**Computed outward shift of the neighbours and gap between filled and empty levels for sulfur vacancies**

The table collects the calculated outward shift of the neighbours and gap between filled and empty levels of 8 sulfur vacancies, obtained with r2SCAN+D3(BJ) as implemented in GPAW.

```
crystal    crystal structure                                     defect  mean outward shift of neighbours (Å)  gap between filled and empty levels (eV)
In4Se3S                 P3m1                S vacancy, cell of 31 atoms                                -0.226                                     0.621
Ga4Se3S                 P3m1                S vacancy, cell of 31 atoms                                -0.122                                     0.500
PtSn3S8                 C2/m  S vacancy (site 3 of 4), cell of 23 atoms                                -0.086                                     1.537
W2Se3S                  C2/m                S vacancy, cell of 23 atoms                                -0.054                                     0.634
W3MoS8                  Pmm2  S vacancy (site 3 of 4), cell of 23 atoms                                -0.042                                     0.528
WMoSe2S2                P3m1  S vacancy (site 4 of 4), cell of 35 atoms                                -0.040                                     0.034
WMo3Se2S6                 Cm  S vacancy (site 2 of 6), cell of 23 atoms                                -0.032                                     0.332
Mo2TeS3                 P3m1  S vacancy (site 1 of 3), cell of 23 atoms                                -0.030                                     0.000
```

Crystals with a larger outward shift of the neighbours tend to have a smaller gap between filled and empty levels. One deviation is seen for the S vacancy in PtSn3S8 compared with the S vacancy in In4Se3S: the outward shift of the neighbours is larger for the S vacancy in PtSn3S8 (-0.086 Å) than for the S vacancy in In4Se3S (-0.226 Å), whereas the gap between filled and empty levels of the S vacancy in PtSn3S8 (1.537 eV) is larger than that of the S vacancy in In4Se3S (0.621 eV). Averaged over the 4 crystals that contain molybdenum, the outward shift of the neighbours is -0.036 Å. For the other crystals, the average is -0.122 Å.